## Films that contain tin: ionisation energy and band gap

This page collects calculated ionisation energy and band gap for 14 films that contain tin. The calculations used HSE06@PBE in GPAW 26.7.0. We did not relax the structures again here. They had already been relaxed with PBEsol.

| crystal | crystal structure | film | ionisation energy (eV) | band gap (eV) |
|---|---|---|---|---|
| Cs2SnF6(11-20) | P-3m1 | 6.3 Å | 9.53 | 7.7 |
| SnSiO4(010) | Pc | 16.0 Å | 9.65 | 4.5 |
| Mg2SiSnO6(100) | – | 10 Å, Sn at the surface | 7.81 | 4.2 |
| Ba2SnO4(001) | – | 13 Å, Ba at the surface | 5.01 | 3.9 |
| MgSnO2(010) | P2_1/m | 7.1 Å | 5.33 | 2.7 |
| SiGeSn2O8(010) | Cmm2 | 9.6 Å | 8.50 | 2.5 |
| SnSO(001) | P2_13 | 8.6 Å | 6.69 | 1.6 |
| Sn2PbO3(010) | P2_1/m | 7.9 Å | 4.84 | 1.5 |
| SnPbTeSe(11-20) | R3m | 4.4 Å | 4.91 | 1.5 |
| SnSeS(110) | – | 8 Å, S at the surface | 6.35 | 1.5 |
| Na2CdSnTe4(100) | I-42m | 12.3 Å | 5.85 | 1.4 |
| Si2Sn(010) | Imm2 | 12.3 Å, H-capped | 4.74 | 1.2 |
| Sn3N4(0001) | P6_3/m | 5.2 Å | 6.47 | 1.0 |
| Sn3Te2Se(11-20) | P-3m1 | 8.7 Å | 4.61 | 0.8 |

On the whole, the band gap is larger in crystals whose ionisation energy is higher. Sn3N4(0001) breaks the pattern when set beside Ba2SnO4(001). Its ionisation energy is higher (6.47 eV against 5.01 eV). Its band gap, however, is smaller (1.0 eV against 3.9 eV). Likewise, SnSO(001) and MgSnO2(010) do not follow the tendency. The ionisation energy is higher for SnSO(001) (6.69 eV) than for MgSnO2(010) (5.33 eV). The band gap of SnSO(001) is nonetheless smaller (1.6 eV vs. 2.7 eV). Of all entries, Cs2SnF6(11-20) has the largest band gap, 7.7 eV. Sn3Te2Se(11-20) has the smallest one, 0.8 eV. Cs2SnF6(11-20) has an ionisation energy of 9.53 eV and SnSiO4(010) one of 9.65 eV. Their band gap values, 7.7 eV and 4.5 eV, lie well apart.